**Density and maximum atomic spin moment of crystals of space group I4/mmm, computed values**

All density and maximum atomic spin moment values for the 12 crystals of space group I4/mmm below were calculated in VASP 6.6.1 at the PBEsol level.

| crystal | density (g/cm³) | max. spin moment of an atom (μB) |
|---|---|---|
| Ni4Ir5 | 17.40 | 0.182 |
| Fe3Ni | 9.11 | 1.791 |
| FeNi3 | 9.10 | 2.744 |
| CrNi3 | 9.00 | 1.235 |
| Fe3Ni2 | 8.56 | 2.712 |
| LaCo2As2 | 8.14 | 0.786 |
| TiMn2Ga5 | 7.55 | 2.331 |
| LaMn2Ge2 | 7.49 | 2.029 |
| MnAlCo2 | 7.47 | 2.633 |
| Mn2TlS2 | 7.31 | 0.727 |
| CaEuBi | 6.97 | 6.727 |
| YFe2B2 | 6.24 | 0.660 |

The maximum atomic spin moment is largest for CaEuBi, at 6.727 μB, and smallest for Ni4Ir5, at 0.182 μB. The values give no clear sign that the density depends on the maximum atomic spin moment here.